# Computed lattice parameter a, maximum zone-centre phonon frequency without LO shift and minimum optical phonon frequency across crystals of space group P6/mmm that contain carbon

Collected here are the lattice parameter a, maximum zone-centre phonon frequency without LO shift and minimum optical phonon frequency of 6 crystals of space group P6/mmm that contain carbon, as obtained from GFN1-xTB calculations in tblite.

| crystal | a (Å) | max. phonon at Γ, no LO shift (cm⁻¹) | min. optical phonon at Γ (cm⁻¹) |
|---|---|---|---|
| NaCdC12 | 4.2820 | 1427.30 | 18.4 |
| LiZnC12 | 4.2860 | 1431.42 | 25.5 |
| NiC6 | 4.3110 | 1434.22 | -93.4 |
| LiCdC12 | 4.2847 | 1425.87 | 18.3 |
| LiHgC12 | 4.2886 | 1427.17 | 11.8 |
| LiC6 | 4.3341 | 1395.89 | 192.2 |

No clear relation between lattice parameter a and maximum zone-centre phonon frequency without LO shift appears in this table. No single direction holds for the lattice parameter a along LiZnC12 4.2860 Å, LiCdC12 4.2847 Å, LiHgC12 4.2886 Å, although only one element changes down its group. Among these crystals, the largest lattice parameter a belongs to LiC6 (4.3341 Å) and the smallest lattice parameter a to NaCdC12 (4.2820 Å). In the table, negative phonon frequencies stand for imaginary frequencies, which indicate that the structure is not stable in this form.